The table below lists the density of states near the Fermi level, change in volume per atom and distance to the site's neighbours of 10 point defects in crystals that contain phosphorus, all calculated with PBEsol in VASP.

\begin{tabular}{lrrrrr}
\hline
crystal & crystal structure & defect & DOS within 0.4 eV of the Fermi level (states/eV per atom) & change in volume (\%) & mean distance to neighbours (Å) \\
\hline
In3Sb2P & P3m1 & Te-doped, cell of 24 atoms & 0.126 & 1.312 & 2.9040 \\
Ca2Cu6P5 & I4/mmm & 20\% Te & 0.292 & 11.443 & 2.8068 \\
ZrRuP & Pnma & As-doped, cell of 24 atoms & 0.553 & 1.036 & 2.6481 \\
WMoAs2P2 & Cm & 12.5\% Te & 0.275 & 2.054 & 2.6393 \\
Al6GaSbP6 & R3m & Hg-doped, cell of 42 atoms & 0.074 & 0.352 & 2.6347 \\
Nb4AsP3 & Pmm2 & 25\% Zr, −2\% biaxial strain in the (001) plane & 0.520 & 3.324 & 2.6211 \\
GaInSbP & R3m & 25\% Cd & 0.166 & 0.538 & 2.6117 \\
AlInSbP & R3m & As-doped, cell of 28 atoms & 0.099 & 0.817 & 2.5989 \\
Na2Mn2AsP & P4mm & Sb-doped, cell of 24 atoms & 0.601 & 4.609 & 2.5694 \\
SrCo2P2 & I4/mmm & 10\% Sb & 0.701 & 3.078 & 2.4659 \\
\hline
\end{tabular}

There is a tendency, rather than a strict rule, for a higher density of states near the Fermi level to accompany a larger change in volume per atom. The trend does not hold for SrCo2P2 with 10% Sb and Ca2Cu6P5 with 20% Te. Although the density of states near the Fermi level of SrCo2P2 with 10% Sb is higher (0.701 states/eV per atom against 0.292 states/eV per atom), its change in volume per atom of 3.078 % is smaller than the 11.443 % of Ca2Cu6P5 with 20% Te. For the density of states near the Fermi level, the extremes are SrCo2P2 with 10% Sb (0.701 states/eV per atom) and Hg-doped Al6GaSbP6 (0.074 states/eV per atom), the former being the highest and the latter the lowest.